For 11 crystals that contain oxygen, the densities were calculated with PBE using VASP, and the results are collected below. The listed mean atomic mass derives from composition alone, not from the calculations.

| crystal | mean atomic mass (u) | density (g/cm³) |
|---|---|---|
| SrAlO4 (Cmmm) | 29.8 | 3.7 |
| ZnGeO2 (R-3m) | 42.5 | 5.4 |
| Zn4BeO (P4/mmm) | 47.8 | 5.7 |
| ZnWO4 (P2/c) | 52.2 | 7.6 |
| BiO4 (Pm-3m) | 54.6 | 6.2 |
| Nb2SiO (P6/mmm) | 57.5 | 6.0 |
| BaErO4 (F-43m) | 61.4 | 7.9 |
| Zn3CdO (Cmmm) | 64.9 | 5.8 |
| Cd3SO2 (Pm) | 66.9 | 6.2 |
| HfO2 (Pca2_1) | 70.2 | 10.4 |
| TeO (Cmcm) | 71.8 | 6.4 |

In most cases, the higher the mean atomic mass, the higher the density. Exceptions exist. One is Zn3CdO, whose mean atomic mass of 64.9 u is higher than the 52.2 u of ZnWO4, while its density of 5.8 g/cm³ is lower than the 7.6 g/cm³ of ZnWO4. The atoms in Zn3CdO take up more room than those in ZnWO4, at 18.47 Å³ per atom against 11.42 Å³. That is why Zn3CdO is the less dense crystal despite its heavier atoms.